### Films with (110) faces: density of states near the Fermi level and work function

This table covers density of states near the Fermi level and work function for 15 films with (110) faces. The numbers come from calculations. They were run in GPAW with r2SCAN. Before these calculations, the structures were relaxed. The method for that step was PBEsol.

| crystal | crystal structure | film | DOS within 0.2 eV of the Fermi level (states/eV per atom) | work function (eV) |
|---|---|---|---|---|
| Si2C(110) | Imma | 11.3 Å | 0.2 | 4.772 |
| AlPd(110) | CsCl type | 12.9 Å | 0.3 | 4.821 |
| AlPt5Si4(110) | – | 8 Å, Al at the surface | 0.4 | 4.450 |
| Al(110) | fcc | 14.2 Å | 0.4 | 4.154 |
| Pt5Si4Ge(110) | – | 8 Å, Ge at the surface | 0.4 | 4.751 |
| TiSiGe(110) | C2/c | 7.6 Å | 0.5 | 3.389 |
| NbPt2(110) | Immm | 9.1 Å | 0.6 | 4.786 |
| AlCo2Ge(110) | – | 8 Å, Ge at the surface | 0.6 | 4.919 |
| Sc2TaNbGa4(110) | – | 8 Å, Ta at the surface | 0.6 | 3.797 |
| Al2GaCo3(110) | P4/mmm | 8.0 Å | 0.6 | 4.936 |
| AlNiCuRh(110) | Pmm2 | 6.4 Å | 0.8 | 4.880 |
| TaAlCo2(110) | P4/mmm | 7.9 Å | 0.9 | 4.604 |
| Ti2AlGa(110) | Pmmm | 9.2 Å | 1.0 | 4.375 |
| Cs(110) | fcc | 16.1 Å | 1.2 | 1.950 |
| CuIr(110) | P4/mmm | 11.3 Å | 1.6 | 5.197 |

CuIr(110) has the highest density of states near the Fermi level in the table, at 1.6 states/eV per atom. Si2C(110) has the lowest, at 0.2 states/eV per atom. In this set, the density of states near the Fermi level does not follow the work function in any clear way. AlPt5Si4(110) and Ti2AlGa(110) have nearly the same work function: 4.450 eV and 4.375 eV. Their density of states near the Fermi level differs clearly: 0.4 states/eV per atom and 1.0 states/eV per atom. Group the crystals by whether they contain silicon. The 4 that do average 0.4 states/eV per atom in density of states near the Fermi level. The others average 0.8 states/eV per atom.